**Exercise: comparing longitudinal speed of sound and mean nearest-neighbour distance across crystals of space group P4/nmm**

The table below lists the longitudinal speed of sound and mean nearest-neighbour distance of 9 crystals of space group P4/nmm, all calculated with PET-OMAD-S in UPET 0.3.1.

\begin{tabular}{lrr}
\hline
crystal & longitudinal speed of sound (km/s) & mean nearest-neighbour distance (Å) \\
\hline
LaAuSb2 & 3.4 & 3.034 \\
HfAu & 3.7 & 2.827 \\
NbMo & 5.4 & 2.743 \\
TaNbAl6 & 6.3 & 2.705 \\
Mg2Ge & 5.2 & 2.700 \\
MgAlSi & 5.9 & 2.642 \\
CaZnAsF & 4.7 & 2.441 \\
TaNbC2 & 6.6 & 2.202 \\
HfTiC2 & 7.0 & 2.157 \\
\hline
\end{tabular}

Here the two properties run against each other: where the mean nearest-neighbour distance is larger, the longitudinal speed of sound is usually lower. A departure from this is found for TaNbAl6 and CaZnAsF. Although the mean nearest-neighbour distance of TaNbAl6 is larger (2.705 Å versus 2.441 Å), its longitudinal speed of sound is higher (6.3 km/s versus 4.7 km/s). Of all the crystals listed, HfTiC2 has the highest longitudinal speed of sound, 7.0 km/s, while LaAuSb2 has the lowest, 3.4 km/s. If we pick out the 3 crystals that contain niobium, their mean longitudinal speed of sound is 6.1 km/s, compared with 5.0 km/s for the remaining ones.